Point defects in crystals that contain aluminium: maximum atomic spin moment and gap between filled and empty levels

The table below lists the maximum atomic spin moment and gap between filled and empty levels of 9 point defects in crystals that contain aluminium, all calculated with r2SCAN+D4 in VASP. The crystal structures were relaxed beforehand with PBEsol, not with the method used for these values.

| crystal | crystal structure | defect | max. spin moment of an atom (μB) | gap between filled and empty levels (eV) |
|---|---|---|---|---|
| Al5GaN6 | P3m1 | Ga vacancy, cell of 47 atoms | 0.53 | 0.3 |
| LiAlO2 | R-3m | F interstitial, −0.75% biaxial strain in the (0001) plane, cell of 29 atoms | 0.46 | 2.1 |
| Al3NO3 | R-3m | N vacancy, cell of 55 atoms | 0.18 | 0.9 |
| AlGaP2Se8 | C2 | 12.5% Cl | 0.17 | 0.4 |
| Al3As2P | P3m1 | As vacancy (site 1 of 2), cell of 53 atoms | 0.07 | 0.0 |
| AlBiO3 | R3c | Al vacancy, cell of 39 atoms | 0.07 | 0.0 |
| AlSb | zinc blende | Sb vacancy, cell of 31 atoms | 0.05 | 0.0 |
| AlIn5P6 | P-4m2 | In-on-P antisite (site 3 of 3), cell of 24 atoms | 0.00 | 0.0 |
| Al3GaBiSb3 | Pmm2 | Sb-on-Ga antisite, cell of 32 atoms | 0.00 | 0.1 |

Maximum atomic spin moment and gap between filled and empty levels broadly move in the same direction in this set: a larger maximum atomic spin moment tends to come with a larger gap between filled and empty levels. For the As vacancy in Al3As2P and the Sb-on-Ga antisite in Al3GaBiSb3, the maximum atomic spin moment is 0.07 μB and 0.00 μB, and the gap between filled and empty levels is 0.0 eV and 0.1 eV. Here the crystal with the larger maximum atomic spin moment has the smaller gap between filled and empty levels, against the tendency.